## Calculated outward shift of the neighbours, maximum atomic spin moment and gap between filled and empty levels of point defects in crystals that contain oxygen

The following table summarises outward shift of the neighbours, maximum atomic spin moment and gap between filled and empty levels for 14 point defects in crystals that contain oxygen. The values were computed in the unnamed code at the PBE level.

| crystal | crystal structure | defect | mean outward shift of neighbours (Å) | max. spin moment of an atom (μB) | gap between filled and empty levels (eV) |
|---|---|---|---|---|---|
| Ca3BAsO3 | P6_3/mmc | Ca vacancy (6-fold site), cell of 47 atoms | 0.127 | 0.26 | 0.00 |
| NaAlO2 | R-3m | Al vacancy, cell of 51 atoms | 0.168 | 0.34 | 0.05 |
| BiFeO3 | R3c | Fe vacancy, cell of 29 atoms | 0.242 | 3.55 | 0.00 |
| KNbO3 | P4mm | Nb vacancy, cell of 29 atoms | −0.184 | 0.54 | 0.00 |
| LiSiNO | Pca2_1 | N vacancy, cell of 31 atoms | −0.089 | 0.07 | 0.69 |
| BaSrHf2O6 | Cmmm | Hf vacancy, cell of 29 atoms | 0.129 | 0.52 | 0.00 |
| MgZn2O3 | Cmc2_1 | Zn vacancy (site 1 of 2), cell of 23 atoms | 0.200 | 0.37 | 0.00 |
| AlGa3O6 | Cm | Al vacancy, cell of 39 atoms | 0.254 | 0.48 | 0.05 |
| GaBO3 | R-3c | Ga vacancy, cell of 39 atoms | 0.141 | 0.19 | 0.00 |
| LaSc2GaO6 | R3 | Sc vacancy (site 2 of 2), cell of 39 atoms | 0.278 | 0.30 | 0.00 |
| HfZn2SnO6 | R3 | Hf vacancy, cell of 39 atoms | 0.172 | 0.39 | 0.00 |
| MnO | R-3m | O vacancy, +4.5% biaxial strain in the (0001) plane, cell of 31 atoms | −0.026 | 4.08 | 0.46 |
| LuScTa2O8 | C2 | Ta vacancy (site 1 of 2), cell of 23 atoms | 0.269 | 0.98 | 0.00 |
| Ba2CoH6O6 | P2_1/c | H vacancy (site 1 of 3), cell of 29 atoms | 0.303 | 2.45 | 0.21 |

The largest outward shift of the neighbours in the table is found for the H vacancy in Ba2CoH6O6 (0.303 Å), the smallest for the Nb vacancy in KNbO3 (−0.184 Å). For the crystals listed, the outward shift of the neighbours shows no clear dependence on the maximum atomic spin moment.